## Results for zinc-doped crystals: distance to the site's neighbours, density of states near the Fermi level and substitution energy

The table below lists the distance to the site's neighbours, density of states near the Fermi level and substitution energy of 14 zinc-doped crystals, calculated with PBEsol in the unnamed code.

```
crystal,crystal structure,defect,mean distance to neighbours (Å),DOS within 0.4 eV of the Fermi level (states/eV per atom),substitution energy (eV)
Ga4In2Sb3P3,Pmm2,"Zn-doped, cell of 24 atoms",2.5611,0.11,0.2
BaIn9Ir2,P6/mmm,"Zn-doped, cell of 24 atoms",3.0179,0.24,0.2
MgSi,P-1,"Zn-doped, cell of 36 atoms",2.7475,0.28,0.8
GaCu6Sn,P-6m2,"Zn-doped, cell of 48 atoms",2.6324,0.28,0.2
Al2CoAg,P4/mmm,"Zn-doped, cell of 32 atoms",2.5044,0.38,0.5
Mg2Ga3Ru,R-3m,"Zn-doped, cell of 24 atoms",2.7955,0.39,0.0
MoN,P6_3mc,"Zn-doped, cell of 48 atoms",2.1623,0.42,2.0
TiAlCu2,Heusler,"Zn-doped, cell of 32 atoms",2.5781,0.44,0.4
IrO2,rutile,"Zn-doped, cell of 24 atoms",2.0212,0.47,-0.9
MnAl2FeRh4,P4/mmm,"Zn-doped, cell of 32 atoms",2.6000,0.57,1.3
Ti2SiGe,P2/m,"Zn-doped, +1.5% biaxial strain in the (001) plane, cell of 24 atoms",2.7767,0.63,0.4
Ru,hcp,"Zn-doped, cell of 36 atoms",2.6905,0.82,0.6
FeNi3,Cu3Au type,"Zn-doped, cell of 32 atoms",2.4940,0.82,-0.4
Ac4LiHgGe2,R-3m,"Zn-doped, cell of 32 atoms",3.2604,0.83,0.5
```

The largest distance to the site's neighbours in the table belongs to Zn-doped Ac4LiHgGe2 (3.2604 Å), whereas the smallest distance to the site's neighbours is found for Zn-doped IrO2 (2.0212 Å). Knowledge of the substitution energy of a crystal in this table gives little indication of its distance to the site's neighbours. Only neutral defects are treated, and the pure elements serve as the reservoir for exchanged atoms.